The table lists the maximum zone-centre phonon frequency without LO shift, Poisson's ratio and transverse speed of sound of 8 crystals of space group Amm2, calculated with MACE-MPA-0 in MACE.

```
crystal      max. phonon at Γ, no LO shift (cm⁻¹)  Poisson's ratio  transverse speed of sound (km/s)
V2Mo2Si5Ge3                                387.44           0.2135                               4.6
W4Si7Ge                                    397.58           0.2324                               4.3
TaNbMo2P4                                  261.98           0.2553                               3.9
Ta5V3N8                                    672.15           0.2701                               3.6
Li8ZrSnO8                                  676.48           0.2810                               3.5
TlSn2SbO6                                  636.17           0.2956                               2.6
Ba2TiRuO6                                  576.44           0.2965                               3.1
Ta2NbCN2                                   567.50           0.3529                               2.8
```

Where the Poisson's ratio is higher, the transverse speed of sound is usually lower. The trend does not hold for Ba2TiRuO6 and TlSn2SbO6. Although the Poisson's ratio of Ba2TiRuO6 is higher (0.2965 compared with 0.2956), its transverse speed of sound is higher, at 3.1 km/s against 2.6 km/s. The mean transverse speed of sound is 3.1 km/s among the 3 crystals that contain oxygen and 3.8 km/s among the rest.